The table below lists the formation energy, density and volume per atom of 10 crystals of space group P3m1, all calculated with PET-MAD-S 1.6 in UPET 0.3.1.

| crystal | formation energy (eV/atom) | density (g/cm³) | volume per atom (Å³) |
|---|---|---|---|
| Na2CuBr2Cl | −1.3877 | 3.8 | 22.363 |
| Si2Sn | 0.1488 | 3.9 | 24.791 |
| AlGa3AsP3 | −0.5391 | 4.0 | 20.947 |
| AlGa2As2N | −0.3581 | 5.0 | 18.411 |
| SiGe5Sn2 | 0.0817 | 5.1 | 25.579 |
| SiGe4Sn3 | 0.0748 | 5.2 | 27.070 |
| Al3CuAg | −0.0499 | 5.2 | 16.182 |
| PtSi2SnC2 | −0.0757 | 8.0 | 13.658 |
| Zr2Ti2NbWN6 | −1.4572 | 8.3 | 10.717 |
| Zr3WMo2N6 | −0.9333 | 9.0 | 11.226 |

The formation energy is highest for Si2Sn, at 0.1488 eV/atom, and lowest for Zr2Ti2NbWN6, at −1.4572 eV/atom. In most of the table, the volume per atom grows with the formation energy, so that a higher formation energy tends to come with a larger volume per atom. One exception: PtSi2SnC2 has a higher formation energy than Na2CuBr2Cl (−0.0757 eV/atom against −1.3877 eV/atom), while its volume per atom is smaller (13.658 Å³ against 22.363 Å³).